**Minimum direct gap and electron affinity computed for a set of films that contain tellurium**

This table collects calculated minimum direct gap and electron affinity for 19 films that contain tellurium, obtained with LDA in CP2K. All crystal structures had previously been relaxed using r2SCAN.

\begin{tabular}{lrrrr}
\hline
crystal & crystal structure & film & minimum direct gap (eV) & electron affinity (eV) \\
\hline
La2SbTe3(100) & P4/nmm & 8.8 Å & 0.2 & 4.647 \\
Cu2SnTe3(100) & Imm2 & 4.3 Å & 0.3 & 4.440 \\
Hg5TeSe4(100) & I-4m2 & 6.6 Å & 0.6 & 4.698 \\
Cd2HgTe2S(010) & Imm2 & 8.9 Å & 0.7 & 4.713 \\
GaTlTe2(100) & I4/mcm & 8.4 Å & 0.8 & 4.828 \\
CdHg4Te5(100) & I-4m2 & 9.2 Å & 0.8 & 4.362 \\
CdHg2Te2Se(11-20) & P3m1 & 9.2 Å & 0.9 & 4.410 \\
ZnHg4Te5(11-20) & R3m & 9.1 Å & 0.9 & 4.242 \\
Cd3Te2Se(010) & Imm2 & 13.5 Å & 1.0 & 4.478 \\
CdPb4Te4S(11-20) & R3m & 4.4 Å & 1.1 & 4.018 \\
Sc2GeTe4(100) & I-4m2 & 5.9 Å & 1.2 & 4.521 \\
ZnCdHgTe3(11-20) & P3m1 & 6.7 Å & 1.3 & 3.997 \\
Cd5Te4S(11-20) & R3m & 9.0 Å & 1.3 & 4.208 \\
Zn5TeS4(100) & I-4m2 & 7.8 Å & 1.4 & 3.803 \\
CdPbTeSe(11-20) & R3m & 8.5 Å & 1.4 & 4.123 \\
ZnTe(10-10) & P6\_3mc & 7.4 Å & 1.5 & 3.894 \\
GaIn3Te2Se2(100) & C2 & 4.1 Å & 1.5 & 4.127 \\
KNaTe(001) & Pnma & 9.2 Å & 1.7 & 1.962 \\
MgTe(10-10) & wurtzite & 7.9 Å & 2.4 & 3.768 \\
\hline
\end{tabular}

Crystals with a larger electron affinity tend to have a smaller minimum direct gap. An exception appears when Sc2GeTe4(100) is compared with CdHg4Te5(100). With an electron affinity of 4.521 eV against 4.362 eV, Sc2GeTe4(100) has the larger electron affinity, while its minimum direct gap (1.2 eV) is larger than that of CdHg4Te5(100) (0.8 eV). GaTlTe2(100) has the largest electron affinity in the set, 4.828 eV, while KNaTe(001) has the smallest electron affinity, 1.962 eV.